Table of longitudinal speed of sound, Poisson's ratio and transverse speed of sound for crystals that contain nitrogen

This table collects calculated longitudinal speed of sound, Poisson's ratio and transverse speed of sound for 11 crystals that contain nitrogen. The method throughout is PET-OMAD-S, and the program is UPET.

```
crystal,longitudinal speed of sound (km/s),Poisson's ratio,transverse speed of sound (km/s)
WMoN2 (P3m1),6.881,0.2753,3.8
Sc3AlInN5 (R3m),8.260,0.2481,4.8
ZrHf3Ta2N6 (C2),5.854,0.2672,3.3
YN (rock salt),7.301,0.1926,4.5
Zr2HfAlN (Cmcm),5.398,0.2503,3.1
BaLi4N2 (I4_1/amd),5.121,0.3052,2.7
Y3GaN4 (P-4m2),5.616,0.3851,2.4
Zr2SiGe3N8 (Cm),7.362,0.3154,3.8
YGa5N6 (P2/m),6.801,0.2775,3.8
ZrHf2N2 (R-3m),5.405,0.2680,3.0
ZrVN2 (R-3m),7.966,0.2916,4.3
```

Broadly, the longitudinal speed of sound follows the transverse speed of sound: a higher transverse speed of sound mostly goes with a higher longitudinal speed of sound. Compare Zr2HfAlN with Y3GaN4: the transverse speed of sound of Zr2HfAlN is higher (3.1 km/s against 2.4 km/s), while its longitudinal speed of sound is lower (5.398 km/s against 5.616 km/s). This runs against the tendency. The highest transverse speed of sound in the table belongs to Sc3AlInN5 (4.8 km/s). The lowest transverse speed of sound belongs to Y3GaN4 (2.4 km/s).